# Single layers and their calculated in-plane Young's modulus and mean nearest-neighbour distance

The table below lists the in-plane Young's modulus and mean nearest-neighbour distance of 6 single layers, all of which were calculated with MACE-MPA-0+D3(BJ) in MACE.

```
crystal  in-plane Young's modulus (N/m)  mean nearest-neighbour distance (Å)
BN                                174.6                                1.441
WMoS4                             154.3                                2.407
SnO2                              111.9                                2.121
SnS2                               67.8                                2.585
ScSbTe3                            57.6                                2.926
ZnCl2                              19.6                                2.487
```

Of all the crystals listed, ScSbTe3 shows the largest mean nearest-neighbour distance (2.926 Å) and BN the smallest (1.441 Å). The mean nearest-neighbour distance and the in-plane Young's modulus broadly move in opposite directions, so that crystals whose mean nearest-neighbour distance is larger usually have a lower in-plane Young's modulus. An exception to the trend appears when WMoS4 is compared with SnO2. The mean nearest-neighbour distance of WMoS4, 2.407 Å, is larger than that of SnO2, 2.121 Å, and still its in-plane Young's modulus is higher, 154.3 N/m against 111.9 N/m.